Formation energy and band gap of crystals of space group P2/m that contain oxygen

11 crystals of space group P2/m that contain oxygen were calculated with PBE in VASP. The table gives their formation energy and band gap.

| crystal | formation energy (eV/atom) | band gap (eV) |
|---|---|---|
| LiLaZrTiO6 | -3.067 | 1.9 |
| Ti3NbO8 | -2.931 | 0.0 |
| Sc4S3O3 | -2.406 | 0.2 |
| Ta3WO8 | -2.386 | 0.0 |
| Nb3WO8 | -2.365 | 0.0 |
| Sr5SbP2O12 | -2.325 | 0.0 |
| Ca4SnPbO8 | -2.323 | 1.9 |
| SrLi8CdB4O12 | -2.293 | 3.6 |
| HfW3O8 | -2.154 | 0.0 |
| Ge3SnO8 | -1.584 | 0.9 |
| Pt3RhO8 | -0.579 | 0.0 |

The formation energy is highest for Pt3RhO8 at -0.579 eV/atom and lowest for LiLaZrTiO6 at -3.067 eV/atom. Band gap and formation energy look unrelated across these entries.